## Band gap and ionisation energy of films with (110) faces

Below are 12 films with (110) faces. Their band gap and ionisation energy come from calculations with PBE in GPAW. Before these calculations, the structures had been relaxed with a different method, PBEsol.

| crystal | crystal structure | film | band gap (eV) | ionisation energy (eV) |
|---|---|---|---|---|
| AlSb(110) | zinc blende | 17.4 Å | 0.7 | 4.7 |
| HgTe(110) | zinc blende | 9.2 Å | 0.7 | 4.9 |
| PbTe(110) | rock salt | 18.2 Å | 0.8 | 4.5 |
| SiSn(110) | zinc blende | 12.7 Å, H-capped | 1.0 | 4.5 |
| MgCdSe2(110) | Pmn2_1 | 7.6 Å | 1.1 | 5.5 |
| SnSe(110) | rock salt | 4.2 Å | 1.2 | 4.8 |
| In2Se3(110) | Imm2 | 7.7 Å | 1.5 | 5.7 |
| SnO2(110) | I4_1/amd | 7.1 Å | 1.6 | 6.5 |
| Li4PC2N3(110) | Amm2 | 6.0 Å | 3.0 | 4.7 |
| Si2N2O(110) | Cmc2_1 | 9.4 Å | 3.7 | 6.5 |
| NaBr(110) | rock salt | 16.7 Å | 3.7 | 6.0 |
| K2SiF6(110) | Fm-3m | 11.5 Å | 6.6 | 8.1 |

Taking only the 3 crystals that contain silicon, the mean ionisation energy is 6.4 eV. Taking all the others, it is 5.3 eV. The ionisation energy and the band gap tend to rise together. A crystal with a higher ionisation energy usually has a larger band gap too.

An exception is MgCdSe2(110). Its ionisation energy is higher than that of Li4PC2N3(110), at 5.5 eV against 4.7 eV. Its band gap is smaller, though, at 1.1 eV against 3.0 eV. One more exception is HgTe(110) compared with SiSn(110). Its ionisation energy is higher, 4.9 eV against 4.5 eV. Its band gap is smaller, 0.7 eV against 1.0 eV.